Defect formation energy and density of states near the Fermi level of nitrogen interstitials

The table lists defect formation energy and density of states near the Fermi level for 18 nitrogen interstitials, all calculated with r2SCAN in VASP 6.6.1.

| crystal | crystal structure | defect | defect formation energy (eV) | DOS within 0.4 eV of the Fermi level (states/eV per atom) |
|---|---|---|---|---|
| MoB2 | R-3m | N interstitial, cell of 25 atoms | 3.2 | 0.208 |
| Ag5Pb2O6 | P-31m | N interstitial, cell of 27 atoms | 3.1 | 0.142 |
| HfC | rock salt | N interstitial, cell of 55 atoms | 3.0 | 0.153 |
| ZrHfTi2N4 | I-4m2 | N interstitial, cell of 33 atoms | 2.8 | 0.359 |
| NaTi2O4 | spinel | N interstitial, cell of 29 atoms | 2.7 | 0.319 |
| Cu3Ge | P6_3/mmc | N interstitial, cell of 25 atoms | 2.4 | 0.278 |
| NbSi2 | P6_422 | N interstitial, cell of 28 atoms | 1.4 | 0.277 |
| YB6 | Pm-3m | N interstitial, cell of 29 atoms | 1.3 | 0.144 |
| Co | fcc | N interstitial, cell of 28 atoms | 1.2 | 0.823 |
| AlNiCu | I4mm | N interstitial, cell of 28 atoms | 1.1 | 0.373 |
| Ta2Si | I4/mcm | N interstitial, cell of 25 atoms | -0.2 | 0.507 |
| TiTaAl6 | P4/mmm | N interstitial, cell of 33 atoms | -0.4 | 0.268 |
| AgMo3 | P2/m | N interstitial, cell of 25 atoms | -0.7 | 0.637 |
| Y3Pd4 | R-3 | N interstitial, cell of 29 atoms | -0.7 | 0.444 |
| ThGa | Pnma | N interstitial, cell of 33 atoms | -2.5 | 0.756 |
| Ta8W | I4/mmm | N interstitial, cell of 28 atoms | -2.9 | 0.976 |
| Zr3CN | R3c | N interstitial, cell of 31 atoms | -3.9 | 0.480 |
| Hf | hcp | N interstitial, cell of 37 atoms | -4.5 | 0.737 |

Where the density of states near the Fermi level is higher, the defect formation energy tends to be lower. The trend fails for the N interstitial in Co and the N interstitial in Zr3CN. Although the density of states near the Fermi level of the N interstitial in Co is higher (0.823 states/eV per atom, against 0.480 states/eV per atom), its defect formation energy is higher, at 1.2 eV against -3.9 eV. The N interstitial in MoB2 has the highest defect formation energy, at 3.2 eV. The N interstitial in Hf has the lowest, at -4.5 eV. Note on defects: neutral, and energies for atoms swapped with the pure elements.